This table gathers 7 crystals of space group Amm2 and gives the formation energy, Young's modulus, volume per atom and Poisson's ratio of each, as PET-OMAD-S predicts them in UPET.

| crystal | formation energy (eV/atom) | Young's modulus (GPa) | volume per atom (Å³) | Poisson's ratio |
|---|---|---|---|---|
| Mg5Al3 | 0.0296 | 23.6 | 19.684 | 0.42 |
| In7Au4Sb | −0.2119 | 33.8 | 23.588 | 0.42 |
| AlIn2BSb2As2 | 0.0875 | 70.7 | 25.414 | 0.30 |
| Ti3Ta3Si4 | −0.7988 | 277.8 | 15.066 | 0.23 |
| Nb6B3C | −0.6107 | 375.0 | 12.203 | 0.23 |
| W2Si3Ge | −0.3229 | 384.4 | 13.760 | 0.19 |
| TaNbV4N6 | −1.2801 | 469.6 | 9.073 | 0.25 |

Where the Young's modulus is higher, the volume per atom tends to be smaller. The trend does not hold for AlIn2BSb2As2 and Mg5Al3. The Young's modulus of AlIn2BSb2As2 (70.7 GPa) exceeds that of Mg5Al3 (23.6 GPa), while the volume per atom of AlIn2BSb2As2 (25.414 Å³) is larger than the 19.684 Å³ of Mg5Al3.